The following table gives layer spacing and mean nearest-neighbour distance for each of 6 sheets that contain selenium, as calculated at the PBE+D3 level in GPAW 26.7.0.

```
crystal                         form  layer spacing (Å)  mean nearest-neighbour distance (Å)
GeSeS                       2 layers             6.0468                                2.489
ZnSnSe2   parallel, Se over a hollow             7.9599                                2.566
SnSeS                       4 layers             6.1041                                2.647
InSe         turned 180°, Se over Se             9.1199                                2.661
SnSe2                       2 layers             6.2210                                2.735
Sb2TeSe2                    2 layers             9.6745                                2.886
```

At the upper end of the mean nearest-neighbour distance column stands Sb2TeSe2 with 2.886 Å. At the lower end stands GeSeS with 2.489 Å. The mean nearest-neighbour distance and the layer spacing tend to rise together: a larger mean nearest-neighbour distance usually comes with a larger layer spacing. An exception is found in SnSeS and ZnSnSe2. The mean nearest-neighbour distance is 2.647 Å for SnSeS and 2.566 Å for ZnSnSe2, so SnSeS has the larger mean nearest-neighbour distance, while its layer spacing, 6.1041 Å, is smaller than that of ZnSnSe2, 7.9599 Å. A similar mean nearest-neighbour distance does not imply a similar layer spacing here. For SnSeS the mean nearest-neighbour distance is 2.647 Å and the layer spacing 6.1041 Å, for InSe the mean nearest-neighbour distance is 2.661 Å and the layer spacing 9.1199 Å.